For 7 crystals of space group Imm2 that contain boron, the table gives the lattice parameter a and formation energy as we calculate them with PBE, using GPAW 26.7.0. The column of mean atomic masses needs no calculation, since the formula fixes it.

```
crystal   mean atomic mass (u)  a (Å)  formation energy (eV/atom)
CrGa2B2                  42.61  3.161                        0.23
Ga2BAs3                  62.50  3.821                       −0.13
Al2BAsP2                 33.61  3.703                       −0.36
InB2Sb3                  83.62  3.940                        0.36
B5P3N2                   17.50  2.972                       −0.34
Ga2MoB2                  51.40  3.241                        0.16
B3PN2                    15.24  2.791                       −0.48
```

InB2Sb3 has the largest lattice parameter a in the table, 3.940 Å, and B3PN2 has the smallest lattice parameter a, 2.791 Å. The lattice parameter a tends to rise with the mean atomic mass: where the mean atomic mass is higher, the lattice parameter a is mostly larger too.

The tendency does not hold for CrGa2B2 and Al2BAsP2. Although CrGa2B2 has the higher mean atomic mass of the two, 42.61 u against 33.61 u, its lattice parameter a of 3.161 Å is smaller than the 3.703 Å of Al2BAsP2. Among the crystals that contain phosphorus, 3 in all, the mean lattice parameter a is 3.155 Å. For the rest it is 3.541 Å.